Data on volume per atom and density for crystals of three elements

Using VASP with r2SCAN+rVV10, we calculated the volume per atom and density of 13 crystals of three elements, and the results are collected in the table. Mean atomic mass is not a calculated result but follows from the chemical formula.

<table>
<tr><th>crystal</th><th>structure</th><th>volume per atom (Å³)</th><th>mean atomic mass (u)</th><th>density (g/cm³)</th></tr>
<tr><td>AlB2N3</td><td>P-3m1</td><td>10.961</td><td>15.10</td><td>2.288</td></tr>
<tr><td>MgZnO2</td><td>R3m</td><td>11.740</td><td>30.42</td><td>4.303</td></tr>
<tr><td>InHO2</td><td>Pmn2_1</td><td>9.948</td><td>36.96</td><td>6.168</td></tr>
<tr><td>AlGa5N6</td><td>R3</td><td>11.191</td><td>38.30</td><td>5.684</td></tr>
<tr><td>CoNi4Si10</td><td>R-3m</td><td>12.743</td><td>38.30</td><td>4.991</td></tr>
<tr><td>Sr2SO</td><td>P4/mmm</td><td>22.824</td><td>55.82</td><td>4.061</td></tr>
<tr><td>GeSnO2</td><td>P4/nmm</td><td>15.377</td><td>55.83</td><td>6.029</td></tr>
<tr><td>WMo3S8</td><td>Pmm2</td><td>18.095</td><td>60.68</td><td>5.569</td></tr>
<tr><td>InAgO2</td><td>R-3m</td><td>14.645</td><td>63.67</td><td>7.219</td></tr>
<tr><td>Nb4Te7Se</td><td>Cm</td><td>26.938</td><td>111.98</td><td>6.903</td></tr>
<tr><td>GaIn3Sb4</td><td>Pmm2</td><td>33.117</td><td>112.65</td><td>5.649</td></tr>
<tr><td>WSnTe4</td><td>P3m1</td><td>29.544</td><td>135.49</td><td>7.615</td></tr>
<tr><td>GeSn2Pb2</td><td>Imm2</td><td>34.846</td><td>144.89</td><td>6.905</td></tr>
</table>

Among all entries, GeSn2Pb2 shows the largest volume per atom (34.846 Å³) and InHO2 the smallest (9.948 Å³). Mean atomic mass and volume per atom tend to rise together here: where the mean atomic mass is higher, the volume per atom is usually larger too. Consider InAgO2 and Sr2SO. Although the mean atomic mass of InAgO2 is higher (63.67 u against 55.82 u), its volume per atom is smaller: 14.645 Å³ against 22.824 Å³.